## Distance to the site's neighbours and maximum gap near the Fermi level calculated for sodium-doped crystals

The following table contains distance to the site's neighbours and maximum gap near the Fermi level for 11 sodium-doped crystals. The values were calculated with the unnamed plane-wave code at the r2SCAN+D3(BJ) level.

| crystal | crystal structure | defect | mean distance to neighbours (Å) | max. gap near the Fermi level (eV) |
|---|---|---|---|---|
| VAg3Te4 | P-43m | Na-doped, cell of 32 atoms | 2.8953 | 0.542 |
| SnSe2 | CdI2 type | Na-doped, cell of 27 atoms | 2.8996 | 0.672 |
| InSe | R3m | Na-doped, cell of 28 atoms | 2.9229 | 0.980 |
| Ta2O5 | Cmmm | Na-doped, cell of 28 atoms | 2.3022 | 1.464 |
| ZnTe | wurtzite | Na-doped, cell of 36 atoms | 2.8587 | 1.838 |
| Ca2Nb2O7 | Fd-3m | Na-doped, cell of 44 atoms | 2.3398 | 2.090 |
| SrCaTi2O6 | I-42m | Na-doped, cell of 40 atoms | 2.7468 | 2.651 |
| ZnS | wurtzite | Na-doped, cell of 36 atoms | 2.5547 | 2.803 |
| LiTaO3 | R3c | Na-doped, cell of 40 atoms | 2.2900 | 4.273 |
| Mg2PN3 | Cmc2_1 | Na-doped, cell of 48 atoms | 2.2602 | 4.310 |
| MgGeO3 | R-3 | Na-doped, cell of 40 atoms | 2.2147 | 4.774 |

- Crystals with a larger distance to the site's neighbours tend to have a smaller maximum gap near the Fermi level.
- An exception is formed by Na-doped SrCaTi2O6 and Na-doped Ta2O5: the distance to the site's neighbours of Na-doped SrCaTi2O6 (2.7468 Å) is larger than that of Na-doped Ta2O5 (2.3022 Å), yet its maximum gap near the Fermi level (2.651 eV) is larger than that of Na-doped Ta2O5 (1.464 eV).
- Among the crystals listed, Na-doped InSe has the largest distance to the site's neighbours, at 2.9229 Å, and Na-doped MgGeO3 the smallest, at 2.2147 Å.